This entry gives the calculated effective hole mass and formation energy for 13 crystals of space group C2/m, obtained with rev-vdW-DF2 in VASP 6.6.1.

```
crystal	hole mass (mₑ)	formation energy (eV/atom)
GePSe3	0.42	-0.1324
GeSnBi4Te8	0.09	-0.2167
Bi6Te3Se4S2	0.24	-0.3128
GaTe	0.23	-0.3303
PtSn3Se8	0.30	-0.3727
Ga2Se5	0.74	-0.3847
Sn3Se4S2	0.62	-0.3909
MnSbS3	0.60	-0.4366
GeSnBi4S8	0.48	-0.4622
CdNi2Br6	1.34	-0.7457
Hf2TiS6	0.62	-1.6304
MnPO3	2.66	-1.7123
ZrHfMo4O16	2.35	-2.5422
```

In most pairs of crystals, the one with the larger effective hole mass has the lower formation energy. One exception involves GePSe3 and GaTe. The effective hole mass of GePSe3 (0.42 mₑ) exceeds that of GaTe (0.23 mₑ), while its formation energy (-0.1324 eV/atom) is higher than that of GaTe (-0.3303 eV/atom).

No crystal here exceeds GePSe3 in formation energy (-0.1324 eV/atom), and none falls below ZrHfMo4O16 (-2.5422 eV/atom). Among the crystals that contain selenium, 5 in number, the formation energy averages -0.3187 eV/atom. Among the rest it averages -1.0095 eV/atom.